Here are 6 films that contain indium, and for each one we've got the surface energy, work function and mean nearest-neighbour distance, computed with LDA using Quantum ESPRESSO 7.5.

| crystal | crystal structure | film | surface energy (J/m²) | work function (eV) | mean nearest-neighbour distance (Å) |
|---|---|---|---|---|---|
| Y2Sc2InN5(100) | C2/m | 14.1 Å | 3.1 | 3.327 | 2.18 |
| Sc2AlIn3N6(010) | C2/m | 4.8 Å | 2.3 | 3.873 | 2.10 |
| Sc3AlIn2N6(100) | C2/m | 4.7 Å | 2.3 | 4.166 | 2.07 |
| InNi4Sb(11-20) | P-6m2 | 4.2 Å | 1.3 | 4.790 | 2.47 |
| Al4InSbAs4(010) | Imm2 | 6.2 Å | 0.8 | 5.207 | 2.48 |
| LiInO(110) | P4/mmm | 8.3 Å | 0.6 | 4.330 | 2.06 |

Crystals with a higher surface energy mostly have a smaller work function. It doesn't hold for InNi4Sb(11-20) compared with LiInO(110). Its surface energy is higher (1.3 J/m² against 0.6 J/m²), yet its work function, at 4.790 eV, is larger than that of LiInO(110), at 4.330 eV.